Point defects in crystals that contain aluminium: substitution energy and change in volume per atom

The table lists the substitution energy and change in volume per atom of 10 point defects in crystals that contain aluminium, calculated with PBE in VASP 6.6.1.

| crystal | crystal structure | defect | substitution energy (eV) | change in volume (%) |
|---|---|---|---|---|
| Al3InN4 | P-43m | Ga-doped, cell of 32 atoms | −1.567 | −2.0 |
| Sc2Al | P6_3/mmc | Ge-doped, cell of 36 atoms | −0.763 | −0.6 |
| AlNi | P4/mmm | Co-doped, −1% biaxial strain in the (001) plane, cell of 32 atoms | 0.201 | −0.2 |
| BaAlGe | P-6m2 | Sn-doped, +2.25% biaxial strain in the (0001) plane, cell of 24 atoms | −0.038 | 0.2 |
| Al2GaInN4 | P3m1 | Y-doped, cell of 32 atoms | −2.768 | 0.8 |
| AlCuTe2 | I-42d | Cd-doped, cell of 32 atoms | 0.511 | 0.9 |
| AlN | P6_3/mmc | C-doped, cell of 32 atoms | 4.186 | 1.3 |
| SrAl2Si2 | P-3m1 | Sn-doped, cell of 30 atoms | 0.709 | 1.4 |
| Al2NiCu2Ag | P4mm | Au-doped, cell of 24 atoms | 0.402 | 2.5 |
| Sc2AlInN4 | C2/m | Pb-doped, cell of 32 atoms | 7.244 | 2.9 |

As a rule, the change in volume per atom is larger where the substitution energy is higher. Ge-doped Sc2Al runs against this tendency: its substitution energy is higher than that of Y-doped Al2GaInN4 (−0.763 eV against −2.768 eV), yet its change in volume per atom is smaller (−0.6 % against 0.8 %). C-doped AlN and Au-doped Al2NiCu2Ag also break the tendency: C-doped AlN has the higher substitution energy, 4.186 eV against 0.402 eV, but its change in volume per atom of 1.3 % is smaller than the 2.5 % of Au-doped Al2NiCu2Ag. The substitution energy ranges from −2.768 eV for Y-doped Al2GaInN4 to 7.244 eV for Pb-doped Sc2AlInN4.

Neutral defects are considered throughout, and the energies use the pure elements as the reservoir for exchanged atoms.